Results for crystals that contain gallium: band gaps

The band gaps in this table rest on calculations with PBE in FLEUR and cover 10 crystals that contain gallium. Before these calculations, a relaxation with PBEsol fixed the crystal structures. The mean atomic mass listed here derives from the formula and needs no calculation.

| crystal | structure | mean atomic mass (u) | band gap (eV) |
|---|---|---|---|
| GaInAs2 | R-3m | 83.60 | 0.00 |
| ScGa2Mo | Pmm2 | 70.09 | 0.00 |
| MnGaFeCo | F-43m | 59.86 | 0.00 |
| Zr3Hf2Ga | P-6m2 | 116.73 | 0.00 |
| AlGaSbP | R3m | 62.36 | 0.41 |
| GaB2P3 | I-4m2 | 30.71 | 0.46 |
| LiGaSe2 | P-3m1 | 58.65 | 0.66 |
| GaInO3 | R32 | 46.51 | 1.69 |
| Al2GaN3 | P6_3mc | 27.62 | 3.22 |
| GaAl3N4 | P3m1 | 25.84 | 3.36 |

Averaged over the 3 crystals that contain aluminium, the band gap is 2.33 eV. The remaining crystals average 0.40 eV. In most pairs of crystals, the one with the higher mean atomic mass has the smaller band gap. AlGaSbP runs against this trend. Its mean atomic mass is higher than that of MnGaFeCo (62.36 u against 59.86 u), yet its band gap is larger (0.41 eV against 0.00 eV).